For 10 tin vacancies, the maximum gap near the Fermi level and defect formation energy were calculated with PBEsol using GPAW 26.7.0. The results are collected in the following table.

| crystal | crystal structure | defect | max. gap near the Fermi level (eV) | defect formation energy (eV) |
|---|---|---|---|---|
| Ge3Sn3Te5S | P1 | Sn vacancy (next to 6 Te), cell of 23 atoms | 0.39 | 0.73 |
| SnC | P6_3mc | Sn vacancy (site 1 of 2), cell of 31 atoms | 0.40 | 7.73 |
| RbSn2AsBr2 | P-6m2 | Sn vacancy, cell of 23 atoms | 0.54 | 0.18 |
| Sn3Se4S2 | – | Sn vacancy (next to 1 S and 5 Se), sheet, cell of 26 atoms | 0.57 | 2.47 |
| GeSn3O8 | Pmmm | Sn vacancy (site 1 of 3), cell of 23 atoms | 1.03 | 12.29 |
| Mg2GeSnN4 | Pc | Sn vacancy, cell of 31 atoms | 1.03 | 8.36 |
| HfGeSn2O8 | Immm | Sn vacancy, cell of 23 atoms | 1.11 | 11.58 |
| TiSn3O8 | Cmmm | Sn vacancy (site 1 of 2), cell of 23 atoms | 1.58 | 11.78 |
| SnSiO4 | P2 | Sn vacancy (site 1 of 2), cell of 35 atoms | 2.11 | 8.39 |
| HfSnO4 | Cmmm | Sn vacancy, −0.75% biaxial strain in the (001) plane, cell of 23 atoms | 2.75 | 10.50 |

There is a general tendency for the maximum gap near the Fermi level to be larger in crystals with a higher defect formation energy. The tendency does not hold for the Sn vacancy in GeSn3O8 and the Sn vacancy in SnSiO4: with 12.29 eV the defect formation energy of the Sn vacancy in GeSn3O8 is higher than the 8.39 eV of the Sn vacancy in SnSiO4, while the maximum gap near the Fermi level of the Sn vacancy in GeSn3O8, 1.03 eV, is smaller than that of the Sn vacancy in SnSiO4, 2.11 eV.

Energies are reported for neutral defects, taking the pure elements as the reservoirs for exchanged atoms.